Crystals that contain thallium: band gap and volume per atom

The band gap and volume per atom below were calculated for 9 crystals that contain thallium with rSCAN, using VASP 6.6.1.

<table>
<tr><th>crystal</th><th>structure</th><th>band gap (eV)</th><th>volume per atom (Å³)</th></tr>
<tr><td>MgTl2C2</td><td>P-3m1</td><td>0.0</td><td>16.89</td></tr>
<tr><td>NaTlCl3</td><td>Fm-3m</td><td>1.1</td><td>33.66</td></tr>
<tr><td>Mg2InTl</td><td>F-43m</td><td>0.0</td><td>24.89</td></tr>
<tr><td>CsTlCl3</td><td>Fm-3m</td><td>1.2</td><td>34.69</td></tr>
<tr><td>TlSbTe2</td><td>R-3m</td><td>0.3</td><td>34.28</td></tr>
<tr><td>Ti3TlC</td><td>Pm-3m</td><td>0.0</td><td>15.24</td></tr>
<tr><td>Mg2AlTl</td><td>F-43m</td><td>0.0</td><td>22.39</td></tr>
<tr><td>TlCl</td><td>CsCl type</td><td>2.5</td><td>28.09</td></tr>
<tr><td>TlPbI3</td><td>cubic perovskite</td><td>1.6</td><td>49.08</td></tr>
</table>

Where the volume per atom is larger, the band gap is usually larger too. One exception is CsTlCl3 compared with TlCl: a larger volume per atom (34.69 Å³ against 28.09 Å³), but a smaller band gap (1.2 eV against 2.5 eV). Of the crystals, 3 contain chlorine. Their mean band gap is 1.6 eV, against 0.3 eV for the others.